# Films that contain oxygen compared by minimum direct gap and ionisation energy

The table lists the minimum direct gap and ionisation energy of 9 films that contain oxygen, calculated with HSE03 in VASP. Before these calculations, each structure was relaxed with PBEsol.

| crystal | crystal structure | film | minimum direct gap (eV) | ionisation energy (eV) |
|---|---|---|---|---|
| LaCuSeO(100) | P4/nmm | 8.0 Å | 2.27 | 4.13 |
| HfWO4(100) | P2_1 | 9.8 Å | 0.87 | 4.94 |
| Cu2O(111) | Pn-3m | 4.9 Å | 1.81 | 5.87 |
| Ta2O5(010) | – | 13 Å, O at the surface | 3.05 | 6.49 |
| ZrHfO4(110) | I4_1/a | 7.1 Å | 5.00 | 6.69 |
| CdO(11-20) | wurtzite | 3.6 Å | 2.35 | 6.79 |
| HfTiO4(110) | Pmc2_1 | 10.7 Å | 4.43 | 8.30 |
| GeSnO4(010) | P2_1/c | 7.0 Å | 3.08 | 9.05 |
| Sc2O3(0001) | – | 7 Å, O at the surface | 6.52 | 9.37 |

As a rule, a larger minimum direct gap goes with a higher ionisation energy in this table. Compare ZrHfO4(110) and GeSnO4(010): the minimum direct gap is 5.00 eV against 3.08 eV, the ionisation energy 6.69 eV against 9.05 eV, so ZrHfO4(110) combines a larger minimum direct gap with an ionisation energy that is lower. Ta2O5(010) (3.05 eV) and GeSnO4(010) (3.08 eV) nearly match in minimum direct gap. In ionisation energy they differ clearly, 6.49 eV against 9.05 eV. The minimum direct gap is largest for Sc2O3(0001) (6.52 eV) and smallest for HfWO4(100) (0.87 eV).